# The Young's modulus, bulk modulus and elastic constant C13 of crystals that contain nitrogen

The table lists the Young's modulus, bulk modulus and elastic constant C13 of 11 crystals that contain nitrogen. The values were calculated with MACE-MPA-0 in MACE.

```
crystal    structure  Young's modulus (GPa)  bulk modulus (GPa)  C13 (GPa)
HfSi5N8         R-3m                    485              263.53        106
Hf5NbC2N4      P-3m1                    386              279.79        192
Zr4HfCN4         R3m                    374              259.99        172
ScAlN2        P4/mmm                    373              224.52        146
Ti2Nb3N5        R-3m                    318              293.17        247
ZrNbWN3         I4mm                    289              335.20        225
HfV4CN4          R3m                    285              251.24        192
ZrTiWN3         P3m1                    224              265.09        223
Zn2GaPN4         I-4                    223              159.46        130
Ni8CN         P4/mmm                    216              217.49        140
V6PN2          P-31m                    169              201.47        171
```

Ti2Nb3N5 has the highest elastic constant C13 in the table (247 GPa). The lowest belongs to HfSi5N8 (106 GPa). The elastic constant C13 and the bulk modulus tend to rise together. A higher elastic constant C13 usually goes with a higher bulk modulus.

The tendency does not hold for V6PN2 and HfSi5N8. The elastic constant C13 of V6PN2 is higher: 171 GPa against 106 GPa. But its bulk modulus is lower: 201.47 GPa against 263.53 GPa. Averaged over the 3 crystals that contain niobium, the elastic constant C13 is 221 GPa. Averaged over the others, it is 160 GPa.